## Table of density and Debye temperature for crystals that contain sulfur

Below are the density and Debye temperature for 11 crystals that contain sulfur. I obtained every value from PBEsol calculations run in the unnamed code.

```
crystal       structure  density (g/cm³)  elastic Debye temperature (K)
Y4Cu4SeS3O4        I4mm              5.9                          368.0
MgMnCu4Si2S8         Pm              3.7                          356.5
AlGaCu2SeS3          P1              4.4                          354.8
ZrHfS4           P2_1/m              5.7                          332.8
Zn6Se5S            C2/m              6.3                          318.4
Al4SeS3              Pm              2.5                          285.0
GeSnSeS             R3m              5.5                          272.7
MgZnCd2TeS3          Pm              4.5                          230.6
BeCd5Se3S3         P3m1              5.1                          213.7
AlInS2             C2/c              3.7                          202.7
CdAg2SnTe3S          Cm              5.9                          163.7
```

I looked for a trend between Debye temperature and density but found none that is clear in these data. The mean Debye temperature differs between the two groups, at 202.7 K for the 3 crystals that contain cadmium and 311.4 K for all others. The Debye temperature ranges from 163.7 K for CdAg2SnTe3S to 368.0 K for Y4Cu4SeS3O4.